**Crystals with the antifluorite structure: band gaps**

This table summarizes band gaps of 7 crystals with the antifluorite structure, as computed at the HSE03 level with VASP. Crystal structures were relaxed beforehand with PBEsol. Unlike the other columns, the mean atomic mass comes from the formula alone.

```
crystal  band gap (eV)  mean atomic mass (u)
Mg2Ge              0.4                 40.41
Mg2Si              0.5                 25.56
Rb2Te              2.5                 99.51
Rb2Se              2.6                 83.30
Rb2O               2.6                 62.31
Rb2S               2.8                 67.67
Na2S               3.3                 26.01
```

The largest band gap in the table belongs to Na2S (3.3 eV), the smallest to Mg2Ge (0.4 eV). The tabulated values show no consistent link between band gap and mean atomic mass.